## Computed elastic constant C44, elastic constant C12 and density for a set of crystals that contain germanium

The table below lists the elastic constant C44, elastic constant C12 and density of 8 crystals that contain germanium, all calculated with PBE+D3(BJ) in the unnamed plane-wave code.

<table>
<tr><th>crystal</th><th>C44 (GPa)</th><th>C12 (GPa)</th><th>density (g/cm³)</th></tr>
<tr><td>GeSeS (P-3m1)</td><td>10.39</td><td>48.55</td><td>4.879</td></tr>
<tr><td>Ge3SeS5 (P3m1)</td><td>10.94</td><td>48.10</td><td>4.247</td></tr>
<tr><td>Ge3Se2S4 (P-3m1)</td><td>10.86</td><td>47.76</td><td>4.576</td></tr>
<tr><td>GeSe2 (CdI2 type)</td><td>10.62</td><td>40.48</td><td>5.743</td></tr>
<tr><td>Ge3As4 (P-43m)</td><td>36.66</td><td>37.45</td><td>5.356</td></tr>
<tr><td>GeSnSe4 (P-3m1)</td><td>10.10</td><td>35.52</td><td>5.909</td></tr>
<tr><td>TiGePTe2 (R3m)</td><td>19.34</td><td>30.61</td><td>6.083</td></tr>
<tr><td>GeSn2Se6 (P-31m)</td><td>9.35</td><td>30.49</td><td>5.868</td></tr>
</table>

The density ranges from 4.247 g/cm³ for Ge3SeS5 up to 6.083 g/cm³ for TiGePTe2. If you sort the table by density, you will find that a higher density generally means a lower elastic constant C12. One exception is worth pointing out: GeSeS has a higher density than Ge3SeS5 (4.879 g/cm³ against 4.247 g/cm³), but its elastic constant C12 is higher, 48.55 GPa compared with 48.10 GPa.